**Calculated formation energy, density and volume per atom of crystals that contain lithium**

The table below lists the formation energy, density and volume per atom of 13 crystals that contain lithium, calculated at the SevenNet-0 level with SevenNet. The mean atomic mass given in the table follows from the composition alone and does not depend on the calculations.

```
crystal	structure	formation energy (eV/atom)	mean atomic mass (u)	density (g/cm³)	volume per atom (Å³)
LiLaGeP2	Pmmm	-0.7312	56.1	4.69	19.87
Li6GaIn5	P3m1	-0.2743	57.1	4.79	19.82
LiInO	C2/m	-1.1349	45.9	4.53	16.84
LiBeAgS2	I-4m2	-0.5624	37.6	4.00	15.61
LiMgPt4	P-6	-0.5486	135.3	14.65	15.33
Na2LiAg2F5	Imm2	-2.0109	36.4	4.45	13.56
RbLiTa2O6	P4/mmm	-2.5911	55.0	7.05	12.96
SrLi2TaNbO7	I4mm	-2.7407	40.6	5.48	12.32
Li2Cu3F6	C2/m	-1.7464	29.0	3.96	12.15
Li4TeSeO8	Amm2	-1.4352	25.9	3.59	11.98
LiScF4	R-3m	-3.4792	21.3	3.09	11.46
Li3CuF6	Pna2_1	-2.3054	19.8	3.17	10.39
Li8HfO6	R-3	-2.2533	22.0	4.02	9.09
```

Across the table, the mean atomic mass generally follows the density: where the density is higher, the mean atomic mass is usually higher too. For RbLiTa2O6 and Li6GaIn5 the tendency does not hold. With 7.05 g/cm³, the density of RbLiTa2O6 is higher than the 4.79 g/cm³ of Li6GaIn5, yet its mean atomic mass, 55.0 u, is lower than 57.1 u. Despite heavier atoms, Li6GaIn5 is less dense than RbLiTa2O6. The reason is its larger volume per atom, 19.82 Å³ compared with 12.96 Å³ for RbLiTa2O6.